Results for crystals of space group P3m1 that contain ruthenium: maximum zone-centre phonon frequency without LO shift, formation energy, c-axis product of resistivity and mean free path and density

Below are the maximum zone-centre phonon frequency without LO shift, formation energy, c-axis product of resistivity and mean free path and density of 9 crystals of space group P3m1 that contain ruthenium, all calculated with r2SCAN in the unnamed plane-wave code.

```
crystal,"max. phonon at Γ, no LO shift (cm⁻¹)",formation energy (eV/atom),c-axis product of resistivity and mean free path (×10⁻¹⁶ Ω m²),density (g/cm³)
NiRhRu2,273.59,0.0650,6.07,11.67
NiCuRu2,279.55,0.1447,8.74,10.76
NiCuRu,273.21,0.1975,8.92,10.27
AgRhRu2,260.50,0.1952,11.76,11.85
CuAgRu,227.54,0.3532,12.39,10.67
AgPt2Ru,214.25,0.1726,12.63,16.23
TiAgIrRu,219.06,0.0999,12.98,12.26
CuAgIrRu,254.03,0.1878,14.00,13.56
AgIrRuMo,258.07,0.1877,15.51,13.71
```

Broadly speaking, a crystal with a larger c-axis product of resistivity and mean free path has a lower maximum zone-centre phonon frequency without LO shift, but the pattern is not strict. Against this, AgIrRuMo has a larger c-axis product of resistivity and mean free path than AgPt2Ru (15.51 ×10⁻¹⁶ Ω m² against 12.63 ×10⁻¹⁶ Ω m²), while its maximum zone-centre phonon frequency without LO shift is higher: 258.07 cm⁻¹ against 214.25 cm⁻¹. Taking the 3 crystals that contain nickel, the mean c-axis product of resistivity and mean free path is 7.91 ×10⁻¹⁶ Ω m², against 13.21 ×10⁻¹⁶ Ω m² for the rest.